## Crystals that contain zinc: formation energy and longitudinal speed of sound

For 11 crystals that contain zinc I calculated the formation energy and longitudinal speed of sound with PBEsol, using GPAW, and collected the results in the table below.

```
crystal     structure  formation energy (eV/atom)  longitudinal speed of sound (km/s)
ZnO         rock salt                      -1.359                               6.392
YZnAgP2          P3m1                      -0.723                               5.109
MgZn2CdS4        P3m1                      -0.906                               5.039
MgZnCd2S4        P3m1                      -0.863                               4.694
ZnSnAs2         I-42d                      -0.150                               4.348
Zn2TeSe        Pmc2_1                      -0.516                               4.042
ZnIn2Se2S2       Cmm2                      -0.608                               3.774
Zn2CdTe2Se       P3m1                      -0.429                               3.655
ZnGaInSe4         I-4                      -0.592                               3.575
Zn2HgTe3         P3m1                      -0.305                               3.340
ZnCdHgTe3        Imm2                      -0.306                               3.191
```

The highest longitudinal speed of sound in the table belongs to ZnO (6.392 km/s). The lowest belongs to ZnCdHgTe3 (3.191 km/s). On the whole, longitudinal speed of sound and formation energy move in opposite directions here. Where the longitudinal speed of sound is higher, the formation energy is usually lower. Compare ZnSnAs2 with ZnGaInSe4. Although ZnSnAs2 has the higher longitudinal speed of sound, 4.348 km/s against 3.575 km/s, its formation energy of -0.150 eV/atom is higher than that of ZnGaInSe4, -0.592 eV/atom.